The data set covers 6 elemental crystals. For each of them it gives the elastic constant C44 and Debye temperature, calculated with PW91 using SIESTA.

\begin{tabular}{lrr}
\hline
crystal & C44 (GPa) & elastic Debye temperature (K) \\
\hline
Ir (fcc) & 247 & 414.78 \\
Nb (bcc) & 11 & 207.92 \\
Ni (fcc) & 150 & 498.78 \\
Ti (P6/mmm) & 54 & 473.18 \\
Zr (P6/mmm) & 34 & 306.25 \\
Ti (fcc) & 59 & 354.67 \\
\hline
\end{tabular}

Across the table, a higher Debye temperature is mostly found in crystals whose elastic constant C44 is higher. Not every pair follows this. Ir has a higher elastic constant C44 than Ni, 247 GPa against 150 GPa, yet its Debye temperature is lower: 414.78 K against 498.78 K. The highest Debye temperature in the table belongs to Ni, at 498.78 K, and the lowest to Nb, at 207.92 K.